Results for crystals that contain fluorine: band gap and bulk modulus

This table holds the calculated band gap and bulk modulus of 11 crystals that contain fluorine. The calculations were done in the unnamed plane-wave code at the HSE06 level. Unlike the other columns, the mean atomic mass is simply worked out from the formula.

| crystal | band gap (eV) | bulk modulus (GPa) | mean atomic mass (u) |
|---|---|---|---|
| PbF2 (fluorite) | 5.77 | 71.4 | 82 |
| HgF2 (fluorite) | 2.90 | 99.3 | 80 |
| TlCdF3 (cubic perovskite) | 5.43 | 61.7 | 75 |
| CsCdF3 (cubic perovskite) | 5.37 | 58.7 | 60 |
| CsCaF3 (cubic perovskite) | 9.12 | 50.1 | 46 |
| SrF2 (fluorite) | 9.00 | 69.5 | 42 |
| RbZnF3 (cubic perovskite) | 6.26 | 75.4 | 42 |
| RbMnF3 (cubic perovskite) | 4.13 | 65.5 | 39 |
| RbCaF3 (cubic perovskite) | 8.57 | 50.7 | 37 |
| KZnF3 (cubic perovskite) | 6.28 | 77.3 | 32 |
| KMgF3 (cubic perovskite) | 9.55 | 73.0 | 24 |

In this table, the bulk modulus and the band gap show no clear relation.